Computed elastic constant C12, density, shear modulus and elastic constant C44 of crystals that contain sulfur

For 10 crystals that contain sulfur, the elastic constant C12, density, shear modulus and elastic constant C44 given here were obtained from calculations with PET-MAD-S 1.6, performed in UPET 0.3.1.

| crystal | C12 (GPa) | density (g/cm³) | shear modulus (GPa) | C44 (GPa) |
|---|---|---|---|---|
| SnS (rock salt) | 19 | 5.1 | 28.00 | 16.85 |
| Zr4SeS7 (R3m) | 23 | 3.8 | 28.31 | 26.43 |
| Ag3SBr (R3) | 35 | 6.4 | 8.85 | 8.97 |
| In2TeS (R-3m) | 37 | 6.1 | 20.48 | 23.48 |
| CdHgTeS (P3m1) | 39 | 6.5 | 12.98 | 10.45 |
| Zn6TeSe2S3 (P3m1) | 46 | 4.9 | 29.98 | 25.52 |
| MgHgS2 (R3m) | 46 | 4.9 | 16.01 | 14.91 |
| ZnCdSeS (P3m1) | 47 | 5.0 | 20.96 | 17.22 |
| MgZnCd4S6 (P3m1) | 51 | 4.2 | 17.82 | 15.59 |
| Zn3CdS4 (P-43m) | 59 | 4.3 | 27.98 | 38.87 |

The shear modulus and the elastic constant C44 vary largely in the same direction: a higher shear modulus usually coincides with a higher elastic constant C44. One deviation concerns SnS and In2TeS. The shear modulus is higher for SnS, at 28.00 GPa against 20.48 GPa, but the elastic constant C44 of SnS, 16.85 GPa, is lower than that of In2TeS, 23.48 GPa. Zr4SeS7 and Zn3CdS4 have nearly the same shear modulus, 28.31 GPa and 27.98 GPa, yet their elastic constants C44 differ clearly, at 26.43 GPa and 38.87 GPa. The 3 crystals that contain selenium have a mean shear modulus of 26.42 GPa, while the remaining crystals have a mean of 18.87 GPa. The shear modulus ranges from 8.85 GPa for Ag3SBr to 29.98 GPa for Zn6TeSe2S3.